The table lists 12 crystals of space group P-6m2 with their formation energy, density and mean nearest-neighbour distance. I calculated all values with rev-vdW-DF2 in VASP.

```
crystal    formation energy (eV/atom)  density (g/cm³)  mean nearest-neighbour distance (Å)
Ga2B2PN3                       1.1095             3.34                               1.8703
BeCu2SiC2                      0.5847             4.92                               1.9654
BeAg2SiC2                      0.5983             5.98                               2.0605
BeAu2SiC2                      0.6868             9.54                               2.0773
Li4NCl                        -0.7333             1.69                               2.1097
Mo2P3                         -0.5752             6.08                               2.3292
CrWS4                         -0.8866             5.92                               2.3553
TiReMo2S8                     -0.9419             5.23                               2.4117
NbPF                          -1.0752             5.01                               2.4211
Ga2SbF                        -0.6458             4.67                               2.4358
HfTeS                         -1.0484             7.39                               2.7347
ZrTeSe                        -0.9826             5.95                               2.8202
```

Crystals with a larger mean nearest-neighbour distance mostly have a lower formation energy, though not in every case. Compare BeAu2SiC2 with BeCu2SiC2: BeAu2SiC2 has the larger mean nearest-neighbour distance (2.0773 Å versus 1.9654 Å), but a formation energy (0.6868 eV/atom) that is higher than that of BeCu2SiC2 (0.5847 eV/atom). Ga2SbF compared with CrWS4 is a further case. Its mean nearest-neighbour distance is larger (2.4358 Å vs. 2.3553 Å), and its formation energy is nevertheless higher (-0.6458 eV/atom vs. -0.8866 eV/atom).